**Values of change in volume per atom, distance to the site's neighbours and substitution energy in a set of nitrogen-doped crystals**

We calculated the change in volume per atom, distance to the site's neighbours and substitution energy of 10 nitrogen-doped crystals with r2SCAN+D3(BJ), using VASP, and list them in the following table.

\begin{tabular}{lrrrrr}
\hline
crystal & crystal structure & defect & change in volume (\%) & mean distance to neighbours (Å) & substitution energy (eV) \\
\hline
TiMoS4 & P-6m2 & N-doped, cell of 24 atoms & 0.0 & 1.9219 & 0.95 \\
Ta2CuS4 & P3m1 & N-doped, cell of 28 atoms & -1.5 & 1.9381 & 1.48 \\
MoTeS & P6\_3mc & N-doped, cell of 24 atoms & -1.0 & 1.9941 & 1.89 \\
VWSe2S2 & P3m1 & N-doped, cell of 24 atoms & -1.1 & 2.0033 & 1.64 \\
W2Mo2TeS7 & P3m1 & N-doped, cell of 36 atoms & -1.1 & 2.0096 & 1.96 \\
Mo4TeSe5S2 & P3m1 & N-doped, cell of 36 atoms & -0.9 & 2.0098 & 1.98 \\
ZrHf2Se4S2 & Cm & N-doped, cell of 27 atoms & -2.3 & 2.0463 & 0.93 \\
GaInSeS & R3m & N-doped, cell of 32 atoms & -1.9 & 2.1390 & 2.85 \\
ZrSnSeS3 & P3m1 & N-doped, cell of 24 atoms & -1.8 & 2.2093 & 2.54 \\
Pt3Te2Se2S2 & P3m1 & N-doped, cell of 36 atoms & -2.2 & 2.2180 & 3.52 \\
\hline
\end{tabular}

A larger distance to the site's neighbours mostly goes with a higher substitution energy, though not in every case. N-doped ZrHf2Se4S2 runs against this trend: its distance to the site's neighbours is larger than that of N-doped MoTeS (2.0463 Å against 1.9941 Å), yet its substitution energy is lower (0.93 eV against 1.89 eV). Of all entries, N-doped Pt3Te2Se2S2 has the highest substitution energy, at 3.52 eV, and N-doped ZrHf2Se4S2 the lowest substitution energy, at 0.93 eV.

All defects are treated as neutral. Their energies are given for exchange of atoms with the pure elements.